The values of maximum atomic spin moment and gap between filled and empty levels in this table are calculated, not measured. They come from PBEsol runs in SIESTA 5.4.2 for 8 point defects in crystals that contain carbon. The geometries used here come from an earlier relaxation with r2SCAN.

| crystal | crystal structure | defect | max. spin moment of an atom (μB) | gap between filled and empty levels (eV) |
|---|---|---|---|---|
| MnCN2 | R-3m | As-doped, cell of 32 atoms | 4.468 | 0.61 |
| SiCO4 | P2_1 | Ga-doped, cell of 24 atoms | 0.455 | 0.16 |
| Na2PtC2 | P-3m1 | C vacancy, cell of 29 atoms | 1.026 | 0.11 |
| TiSiC2 | P3m1 | 6.25% B | 0.309 | 0.11 |
| MgCN2 | R-3m | far pair of Ge dopants, cell of 64 atoms | 0.421 | 0.07 |
| CuBC4N4 | P-43m | Se-doped, cell of 40 atoms | 0.518 | 0.00 |
| SiC | zinc blende | 6.25% V | 0.773 | 0.00 |
| K2PtC2 | P-3m1 | Co-doped, cell of 30 atoms | 1.121 | 0.00 |

In this set, the maximum atomic spin moment does not follow the gap between filled and empty levels in any clear way.